### Results for point defects in crystals that contain sulfur: maximum gap near the Fermi level and distance to the site's neighbours

For 12 point defects in crystals that contain sulfur, the maximum gap near the Fermi level and distance to the site's neighbours were computed at the PBEsol level in CP2K and are listed here.

| crystal | crystal structure | defect | max. gap near the Fermi level (eV) | mean distance to neighbours (Å) |
|---|---|---|---|---|
| AlAgS2 | P3m1 | 12.5% Se | 1.40 | 2.50 |
| CdS | wurtzite | Lu-doped, cell of 36 atoms | 1.09 | 2.55 |
| BaZrS3 | Pnma | 8.33% Cl | 1.00 | 2.65 |
| TlBS3 | P2_1/c | 12.5% Si | 0.90 | 3.12 |
| K2Sb4S7 | C2/c | Pb-doped, cell of 26 atoms | 0.81 | 2.85 |
| BaS | I4/mmm | 25% Sb, +1% biaxial strain in the (001) plane | 0.73 | 3.31 |
| Sc2CdS4 | spinel | Cu-doped, cell of 28 atoms | 0.61 | 2.33 |
| ZnCdSeS | R3m | B-doped, cell of 32 atoms | 0.46 | 1.96 |
| BaAg2S2 | C2/m | 12.5% As, −3% biaxial strain in the (10-10) plane | 0.41 | 2.59 |
| CuInS2 | I-42d | 25% Li | 0.30 | 2.40 |
| CuSbS2 | Pnma | 12.5% Zn | 0.29 | 2.33 |
| Pb2SeS | R-3m | 25% P | 0.23 | 2.95 |

In this table, the distance to the site's neighbours and the maximum gap near the Fermi level showed no clear relation to each other. We split the table into the 3 crystals that contain cadmium and the rest. Their mean distances to the site's neighbours were 2.28 Å and 2.74 Å. Although their distances to the site's neighbours were close, 2.55 Å for Lu-doped CdS and 2.59 Å for BaAg2S2 with 12.5% As, the maximum gap near the Fermi level differed clearly: 1.09 eV against 0.41 eV.